### Computed band gap, Fermi velocity and volume per atom for a set of crystals of space group F-43m that contain tin

Using PBE calculations run in Quantum ESPRESSO, the band gap, Fermi velocity and volume per atom were determined for 7 crystals of space group F-43m that contain tin. The results are shown below.

```
crystal   band gap (eV)  mean Fermi velocity (×10⁵ m/s)  volume per atom (Å³)
Cu2AgSn           0.000                           11.81                16.401
Cu2AuSn           0.000                           10.27                16.623
Li2AgSn           0.000                            9.89                17.950
NiCuAgSn          0.000                            8.02                15.398
ZnPt2Sn           0.000                            6.67                17.035
Ni2AgSn           0.000                            5.62                15.152
Sc2AgSn           0.000                            1.41                21.888
```

Among all entries, the largest volume per atom is found for Sc2AgSn and the smallest volume per atom for Ni2AgSn, with values of 21.888 Å³ and 15.152 Å³ respectively. Comparing the volume per atom with the Fermi velocity across the table reveals no clear trend.